17 crystals of three elements. Columns: band gaps. Values calculated with HSE06, run in VASP. Mean atomic mass: taken from the formula, not computed.

```
crystal	structure	mean atomic mass (u)	band gap (eV)
NaSrI3	cubic perovskite	98.3	3.34
NaCaI3	cubic perovskite	88.8	3.34
Sc3BN4	P3m1	25.2	2.85
MgZnTe2	P-4m2	86.2	2.41
AlGa3P4	Amm2	45.0	2.27
GaAl3As4	Amm2	56.3	1.96
ScAlN2	P4/mmm	25.0	1.83
GaBAs2	I-42d	57.6	1.56
MgHgSe2	P-4m2	95.7	1.48
GaBAs2	P-4m2	57.6	1.21
LiTlSe2	P-4m2	92.3	1.19
Cs2SnI6	Fm-3m	127.3	0.97
Ga2BAs3	P3m1	62.5	0.78
Mg3BiSb	Cm	80.7	0.60
Sn2TeS	P4/mmm	99.3	0.37
Na6ZnSb2	C2/m	49.6	0.00
Mg2ZrSi2	P4/mmm	39.2	0.00
```

In this set, band gap does not follow mean atomic mass in any clear way. Averaged over the 3 crystals that contain iodine, the band gap is 2.55 eV. Over the rest it is 1.32 eV.